### Films that contain cobalt: calculated maximum atomic spin moment, mean nearest-neighbour distance, surface energy and work function

For 10 films that contain cobalt we collect here the maximum atomic spin moment, mean nearest-neighbour distance, surface energy and work function, obtained from calculations with PBEsol in VASP.

| crystal | crystal structure | film | max. spin moment of an atom (μB) | mean nearest-neighbour distance (Å) | surface energy (J/m²) | work function (eV) |
|---|---|---|---|---|---|---|
| CoPt(10-10) | R-3m | 6.2 Å | 1.95 | 2.4704 | 2.3 | 5.427 |
| CdCoF4(010) | Cmmm | 13.9 Å | 2.68 | 2.0582 | 0.4 | 5.425 |
| FeCo(010) | Cmme | 5.9 Å | 2.66 | 2.3778 | 2.6 | 4.981 |
| CoNi(110) | P4/mmm | 8.6 Å | 1.89 | 2.3915 | 2.8 | 4.892 |
| TiCo3(111) | Cu3Au type | 6.1 Å | 1.23 | 2.4724 | 2.6 | 4.887 |
| HfCoIrSi2(110) | Cmme | 9.5 Å | 0.20 | 2.3477 | 2.3 | 4.763 |
| Co2Sb(100) | P4/nmm | 7.4 Å | 1.56 | 2.4319 | 1.5 | 4.601 |
| CoNiCu(100) | Imm2 | 6.2 Å | 1.85 | 2.3682 | 2.5 | 4.564 |
| SrCo2P2(101) | I4/mmm | 7.1 Å | 0.00 | 2.3219 | 1.3 | 4.232 |
| HfCoSi(110) | half-Heusler | 4.0 Å | 0.00 | 2.2783 | 2.0 | 3.547 |

The maximum atomic spin moment and the work function broadly go together: where the maximum atomic spin moment is larger, the work function is usually larger as well. The tendency breaks down for CoNiCu(100) and TiCo3(111): CoNiCu(100) has the larger maximum atomic spin moment of the two (1.85 μB against 1.23 μB), yet its work function (4.564 eV) is smaller than that of TiCo3(111) (4.887 eV). The work function is largest for CoPt(10-10) (5.427 eV) and smallest for HfCoSi(110) (3.547 eV).